Below are the longitudinal speed of sound and elastic constant C44 of 9 crystals that contain gold. They were calculated, not measured. The method was MACE-MPA-0, and the program was MACE.

| crystal | longitudinal speed of sound (km/s) | C44 (GPa) |
|---|---|---|
| AuO2 (Fd-3m) | 4.25 | 45.1 |
| YAuSn (half-Heusler) | 3.91 | 41.5 |
| Be4InAu3 (R3) | 3.92 | 33.2 |
| Au8Pt (I4/mmm) | 3.12 | 33.1 |
| AuPd2Sn (P4/mmm) | 3.65 | 32.6 |
| AlAu2BiO4 (P-3m1) | 3.86 | 22.6 |
| FeAu4 (R-3m) | 3.05 | 19.3 |
| AlGaAu (P4mm) | 3.10 | 18.6 |
| Li4AlAgAu2 (R-3m) | 3.12 | 16.1 |

No crystal in the table exceeds the elastic constant C44 of AuO2, which is 45.1 GPa. None falls below that of Li4AlAgAu2, which is 16.1 GPa. Where the elastic constant C44 is higher, the longitudinal speed of sound is mostly higher too.

Au8Pt and AlAu2BiO4 go against this tendency. Au8Pt has the higher elastic constant C44, 33.1 GPa against 22.6 GPa. Yet its longitudinal speed of sound is lower, 3.12 km/s against 3.86 km/s. A further exception involves FeAu4 and Li4AlAgAu2. The elastic constant C44 is 19.3 GPa for FeAu4 and 16.1 GPa for Li4AlAgAu2. So FeAu4 has the higher elastic constant C44. Its longitudinal speed of sound of 3.05 km/s is nevertheless lower than the 3.12 km/s of Li4AlAgAu2. Taken together, the 3 crystals that contain aluminium average 19.1 GPa in elastic constant C44. The remaining crystals average 34.1 GPa. A similar elastic constant C44 does not imply a similar longitudinal speed of sound. Be4InAu3 has 33.2 GPa and Au8Pt has 33.1 GPa. The longitudinal speeds of sound are 3.92 km/s and 3.12 km/s.